# The Poisson's ratio, bulk modulus and longitudinal speed of sound of crystals that contain arsenic

Calculations with PBE+D3 in VASP 6.6.1 yield the Poisson's ratio, bulk modulus and longitudinal speed of sound for 7 crystals that contain arsenic. These values make up the table.

```
crystal	Poisson's ratio	bulk modulus (GPa)	longitudinal speed of sound (km/s)
InAs (zinc blende)	0.30	52	3.93
Al3SbAs2 (I-4m2)	0.26	63	5.35
GaAs (zinc blende)	0.24	65	4.82
LiAsSe2 (C2/m)	0.22	28	3.37
GaAs (wurtzite)	0.24	65	4.83
AlAs (zinc blende)	0.26	71	5.82
BAs (zinc blende)	0.14	135	7.67
```

Among these crystals, BAs reaches the highest bulk modulus. The crystal with the lowest bulk modulus is LiAsSe2. The bulk modulus and the longitudinal speed of sound mostly rise together in this table. GaAs (zinc blende) and Al3SbAs2 form an exception. The bulk modulus of GaAs (zinc blende) (65 GPa) is higher than that of Al3SbAs2 (63 GPa). Even so, the longitudinal speed of sound of GaAs (zinc blende) (4.82 km/s) is lower than that of Al3SbAs2 (5.35 km/s). The bulk modulus falls steadily in the series BAs 135 GPa, AlAs 71 GPa, GaAs (zinc blende) 65 GPa, InAs 52 GPa, in which one element descends its group.